The table below lists the mean nearest-neighbour distance and net spin moment per atom of 15 crystals that contain chromium, all calculated with PBEsol in VASP.

```
crystal	structure	mean nearest-neighbour distance (Å)	net moment per atom (μB)
TiTaCrN3	P-3m1	2.094	0.3
Sc2CrN2O2	P-6m2	2.018	0.2
Cr2TeSe	Amm2	2.631	0.0
MgCr4S6	R-3	2.352	0.0
CrSb2	Pnn2	2.652	0.0
KCrAs2O7	C2	1.818	0.3
Cs2CrCl4	I4/mmm	2.733	0.6
LaCrTeO6	P312	2.006	0.3
NaCrO2	C2/m	2.084	0.0
NbCrC2	P4/mmm	2.137	0.4
CrH12IN4Cl2	C2/m	1.290	0.1
Ti3CrCN3	Pm	2.057	0.1
HfTi5Cr2N8	I4/mmm	2.039	0.3
CrFeBi2O6	R3	2.039	0.7
CuCrO2	C2/m	1.872	0.0
```

The mean nearest-neighbour distance ranges from 1.290 Å for CrH12IN4Cl2 up to 2.733 Å for Cs2CrCl4. In this table we could not see any clear relation between the net spin moment per atom and the mean nearest-neighbour distance.